### Calculated values of change in volume per atom and distance to the site's neighbours: point defects in crystals that contain selenium

For each of the 17 point defects in crystals that contain selenium below, the change in volume per atom and distance to the site's neighbours were calculated with r2SCAN+D3(BJ), using the unnamed code.

```
crystal	crystal structure	defect	change in volume (%)	mean distance to neighbours (Å)
Cu2ZnSnSe4	I-4	Ge-doped, cell of 32 atoms	3.67	2.6952
In2SeS	R3m	Sb-doped, cell of 32 atoms	1.98	2.7369
ZnHg3Se2S2	Pmm2	Br-doped, cell of 32 atoms	1.85	2.8982
Hf2TeSe2S	P3m1	12.5% I	1.54	2.9393
W2Se3S	P3m1	Sb-doped, cell of 24 atoms	1.20	2.7432
Hf2SnSe3S3	P3m1	Pb-doped, cell of 36 atoms	0.76	2.6732
Sn2SeS3	R-3m	25% Sb	0.57	2.6347
SrYCuSe3	Cmcm	25% Pd	0.23	2.5752
SnSe2	CdI2 type	5.56% Hf	0.14	2.6955
ZrSe3	P2_1/m	4.17% Bi	-0.68	3.0736
Al8Se5S3	P3m1	Zn-doped, cell of 48 atoms	-0.71	2.4398
InHgAsSe	R3m	Ti-doped, cell of 28 atoms	-1.01	2.4943
MoSeS	P-6m2	V-doped, cell of 24 atoms	-1.07	2.3640
InSe	R3m	Mn-doped, cell of 28 atoms	-1.18	2.5611
Zr2Hf3Se10	P-3m1	P-doped, cell of 45 atoms	-1.23	2.5401
GaSe	P-6m2	Co-doped, cell of 32 atoms	-1.37	2.3638
TiNbSe	P4/nmm	P-doped, cell of 24 atoms	-1.51	2.4961
```

In terms of distance to the site's neighbours, ZrSe3 with 4.17% Bi comes top with 3.0736 Å and Co-doped GaSe bottom with 2.3638 Å. Where the change in volume per atom is larger, the distance to the site's neighbours is usually larger too, although the relation is not strict. Compare Ge-doped Cu2ZnSnSe4 and ZrSe3 with 4.17% Bi: the change in volume per atom is larger for Ge-doped Cu2ZnSnSe4 (3.67 % as opposed to −0.68 %), yet the distance to the site's neighbours of Ge-doped Cu2ZnSnSe4 is smaller, at 2.6952 Å against 3.0736 Å.